Lattice parameter c, volume per atom and maximum zone-centre phonon frequency without LO shift of crystals with the wurtzite structure

The lattice parameter c, volume per atom and maximum zone-centre phonon frequency without LO shift tabulated here were calculated for 11 crystals with the wurtzite structure. The calculations used PBE+D3(BJ) and were run in GPAW.

\begin{tabular}{lrrr}
\hline
crystal & c (Å) & volume per atom (Å³) & max. phonon at Γ, no LO shift (cm⁻¹) \\
\hline
ZnO & 5.26 & 12.1 & 527 \\
CdO & 5.72 & 16.4 & 431 \\
AlAs & 6.58 & 22.8 & 364 \\
HgS & 6.85 & 26.1 & 282 \\
CuCl & 6.29 & 19.2 & 273 \\
GaAs & 6.63 & 23.2 & 269 \\
GaSb & 7.12 & 28.7 & 225 \\
InAs & 7.08 & 28.4 & 213 \\
CdSe & 7.05 & 28.4 & 186 \\
CuI & 6.98 & 27.0 & 156 \\
CdTe & 7.53 & 34.3 & 146 \\
\hline
\end{tabular}

Of the crystals listed, ZnO has the highest maximum zone-centre phonon frequency without LO shift, at 527 cm⁻¹, and CdTe the lowest maximum zone-centre phonon frequency without LO shift, at 146 cm⁻¹. Crystals with a larger volume per atom tend, on the whole, to have a lower maximum zone-centre phonon frequency without LO shift. One departure from the trend involves GaSb and CuI. The volume per atom is 28.7 Å³ for GaSb and 27.0 Å³ for CuI, whereas the maximum zone-centre phonon frequency without LO shift is 225 cm⁻¹ and 156 cm⁻¹ respectively, so the maximum zone-centre phonon frequency without LO shift of GaSb is higher despite its larger volume per atom. Moving down the group within the series AlAs 364 cm⁻¹, GaAs 269 cm⁻¹, InAs 213 cm⁻¹, the maximum zone-centre phonon frequency without LO shift goes down each time.